The table lists the density of states near the Fermi level and distance to the site's neighbours of 6 point defects in crystals that contain magnesium. We calculate all values with PBEsol in VASP.

```
crystal  crystal structure                      defect  DOS within 0.4 eV of the Fermi level (states/eV per atom)  mean distance to neighbours (Å)
Mg2WB6              P6/mmm  Pb-doped, cell of 36 atoms                                                       0.23                             2.65
MgAl                  P2/m                    16.7% Li                                                       0.40                             3.06
MgBC                 P-6m2                    8.33% Cl                                                       0.15                             2.19
Mg                     hcp                    2.78% Ag                                                       0.39                             3.09
Mg5Pb                P-62m  Sn-doped, cell of 36 atoms                                                       0.43                             3.22
MgZnCu                Imma                      25% Cd                                                       0.23                             2.97
```

Most crystals follow one pattern here: the higher the density of states near the Fermi level, the larger the distance to the site's neighbours. MgAl with 16.7% Li does not follow this trend. Its density of states near the Fermi level is higher than that of Mg with 2.78% Ag (0.40 states/eV per atom against 0.39 states/eV per atom), but its distance to the site's neighbours is smaller (3.06 Å against 3.09 Å). Of all the crystals here, Sn-doped Mg5Pb shows the largest distance to the site's neighbours, at 3.22 Å, while MgBC with 8.33% Cl shows the smallest distance to the site's neighbours, at 2.19 Å.